Calculated density of states near the Fermi level and maximum atomic spin moment of vanadium-doped crystals

The data set covers 11 vanadium-doped crystals. For each of them the table gives the density of states near the Fermi level and maximum atomic spin moment, calculated with PBE in VASP.

| crystal | crystal structure | defect | DOS within 0.4 eV of the Fermi level (states/eV per atom) | max. spin moment of an atom (μB) |
|---|---|---|---|---|
| Si2Ge3Sn | P3m1 | V-doped, cell of 24 atoms | 0.2 | 1.4 |
| ZrAlB4 | Pmmm | V-doped, +1% biaxial strain in the (001) plane, cell of 24 atoms | 0.2 | 0.2 |
| TaSi3C4 | P3m1 | V-doped, cell of 32 atoms | 0.2 | 0.5 |
| Si2GeC | R3m | V-doped, cell of 28 atoms | 0.3 | 2.0 |
| ZrHfCrN3 | P3m1 | V-doped, cell of 36 atoms | 0.3 | 2.3 |
| TiCrO4 | Cmmm | V-doped, cell of 24 atoms | 0.3 | 2.2 |
| TiSe2 | – | V-doped, sheet, cell of 36 atoms | 0.3 | 1.2 |
| HfTi2CN2 | I4/mmm | V-doped, cell of 30 atoms | 0.4 | 0.9 |
| In | hcp | V-doped, cell of 36 atoms | 0.5 | 2.7 |
| CdSnTe3 | R3m | V-doped, cell of 35 atoms | 0.6 | 1.6 |
| IrRu3O8 | Cmmm | V-doped, cell of 24 atoms | 0.6 | 0.3 |

The maximum atomic spin moment ranges from 0.2 μB for V-doped ZrAlB4 up to 2.7 μB for V-doped In. The density of states near the Fermi level and the maximum atomic spin moment appear unrelated in this set of crystals.